**Computed values for crystals of space group Amm2: formation energy and minimum direct gap**

This table gives calculated values of the formation energy and minimum direct gap for 19 crystals of space group Amm2. The calculations were carried out with PBE in VASP 6.6.1.

```
crystal        formation energy (eV/atom)  minimum direct gap (eV)
Ag4SeS                              -0.07                    0.725
Na4Au2SbAs                          -0.48                    0.349
Mg3Cd5Te8                           -0.61                    1.152
KLiAu2S2                            -0.67                    2.135
TiPbSe3                             -0.69                    0.661
Zn3CdSeS3                           -0.70                    0.999
Cs5LiS6                             -0.87                    1.461
Na12CuAgHg2O8                       -1.01                    0.620
VPb2SbO6                            -1.63                    1.587
Mg2ZnHgO4                           -1.68                    0.683
NbInSn2O6                           -1.79                    2.255
Be3CdO4                             -2.07                    2.250
LaTaPb2O6                           -2.28                    2.850
Ta2NbSbO10                          -2.36                    2.814
HfGeO3                              -2.43                    3.046
MgBe3O4                             -2.61                    5.271
SrY4PbO8                            -3.06                    3.190
KYHf2O6                             -3.24                    4.497
BaSrHf2O6                           -3.38                    3.922
```

Of all the entries, Na4Au2SbAs shows the smallest minimum direct gap and MgBe3O4 the largest, with values of 0.349 eV and 5.271 eV respectively. The formation energy and the minimum direct gap tend to move in opposite directions: most crystals with a higher formation energy have a smaller minimum direct gap. The comparison of KLiAu2S2 with Mg2ZnHgO4 runs against this pattern. Although KLiAu2S2 has a higher formation energy (-0.67 eV/atom versus -1.68 eV/atom), its minimum direct gap of 2.135 eV is larger than that of Mg2ZnHgO4 (0.683 eV).